Calculated band gap, electron affinity and ionisation energy of films that contain antimony

We calculated the band gap, electron affinity and ionisation energy of 7 films that contain antimony. The calculations used PBE and were run in VASP 6.6.1. The structures used here were relaxed with PBEsol before these calculations were made.

```
crystal          crystal structure    film  band gap (eV)  electron affinity (eV)  ionisation energy (eV)
InSb(110)              zinc blende   6.9 Å           0.15                    4.40                   4.549
Ga3Sb2As(11-20)               P3m1   8.5 Å           0.68                    3.95                   4.623
AlGa2Sb2As(100)               Imm2   8.5 Å           0.51                    4.13                   4.641
In3SbAs2(100)                I-4m2   8.9 Å           0.69                    3.97                   4.658
IrSbTe(100)                 Pca2_1  12.8 Å           0.17                    4.59                   4.767
AlSb(110)              zinc blende   8.7 Å           0.69                    4.16                   4.851
BaTaSbO6(11-20)               P312  10.7 Å           2.58                    4.60                   7.178
```

Of all crystals in the table, BaTaSbO6(11-20) has the largest band gap and InSb(110) the smallest. Crystals with a higher ionisation energy mostly have a larger band gap as well. IrSbTe(100) and Ga3Sb2As(11-20) break the tendency. With 4.767 eV, IrSbTe(100) has a higher ionisation energy than Ga3Sb2As(11-20), which has 4.623 eV. Yet the band gap of IrSbTe(100), 0.17 eV, is smaller than that of Ga3Sb2As(11-20), 0.68 eV.